For 13 crystals of four elements, the table lists effective electron mass and band gap. These are calculated values, obtained with PBEsol+U in VASP 6.6.1. The structures had already been relaxed with PBE before any of these calculations. The mean atomic mass isn't a calculated result, of course: it follows directly from the formula.

```
crystal,structure,mean atomic mass (u),electron mass (mₑ),band gap (eV)
BaSrTi2O6,P4mm,41.67,0.683,2.3
BaTi2SnO6,P4mm,44.78,0.959,1.8
TaNb2VO10,P1,41.26,1.219,1.8
BaZr2PbO6,Amm2,62.30,0.635,3.4
LaSc2BiO6,R32,53.38,0.494,1.8
NaLaZr2O6,Cmmm,44.03,0.671,2.6
Gd2AlGaO6,R-3,50.72,0.476,4.5
ZrHfTi2Se8,Pm,83.10,0.436,0.5
ZrSnPb2O6,R3m,72.03,0.355,2.9
HfSnPb2O6,R3m,80.76,0.352,2.9
ZrHfGe2O8,I-4,45.25,0.799,3.9
ZrHfTi2S8,Pm,51.83,0.453,0.8
Zr2HfSnO8,Pmm2,50.64,0.451,2.4
```

The effective electron mass is largest for TaNb2VO10, at 1.219 mₑ, and smallest for HfSnPb2O6, at 0.352 mₑ. If you compare two crystals, the one with the larger effective electron mass usually has the lower mean atomic mass. There are exceptions, such as BaZr2PbO6 compared with Zr2HfSnO8. The effective electron mass is larger for BaZr2PbO6, at 0.635 mₑ rather than 0.451 mₑ, and yet the mean atomic mass is higher, at 62.30 u rather than 50.64 u. Likewise, BaTi2SnO6 has an effective electron mass of 0.959 mₑ and BaSrTi2O6 one of 0.683 mₑ, so the effective electron mass of BaTi2SnO6 is larger. Even so, the mean atomic mass of BaTi2SnO6 (44.78 u) is higher than that of BaSrTi2O6 (41.67 u).